**Table of lattice parameter c, density of states near the Fermi level and mean nearest-neighbour distance for crystals of the WC type**

Below are calculated lattice parameter c, density of states near the Fermi level and mean nearest-neighbour distance for 9 crystals of the WC type. Method: PBEsol+SOC, program: VASP.

| crystal | c (Å) | DOS within 0.2 eV of the Fermi level (states/eV per atom) | mean nearest-neighbour distance (Å) |
|---|---|---|---|
| CuRu | 4.31 | 1.21 | 2.60 |
| CuIr | 4.28 | 1.15 | 2.63 |
| ZrSe | 3.60 | 0.11 | 2.72 |
| HfSe | 3.59 | 0.09 | 2.69 |
| TiSe | 3.36 | 0.21 | 2.57 |
| VSe | 3.23 | 0.86 | 2.49 |
| NbN | 2.88 | 0.12 | 2.23 |
| TaN | 2.87 | 0.03 | 2.22 |
| WN | 2.87 | 0.51 | 2.18 |

The largest mean nearest-neighbour distance belongs to ZrSe (2.72 Å), the smallest to WN (2.18 Å). Lattice parameter c and mean nearest-neighbour distance tend to move together here. The crystals with a larger lattice parameter c mostly show a larger mean nearest-neighbour distance.

Compare CuRu and ZrSe: CuRu has a lattice parameter c of 4.31 Å and ZrSe one of 3.60 Å, so CuRu has the larger lattice parameter c. Its mean nearest-neighbour distance is smaller, though: 2.60 Å for CuRu, 2.72 Å for ZrSe. The series TiSe 2.57 Å, ZrSe 2.72 Å, HfSe 2.69 Å swaps one element for the next one down the group, but the mean nearest-neighbour distance follows no steady trend.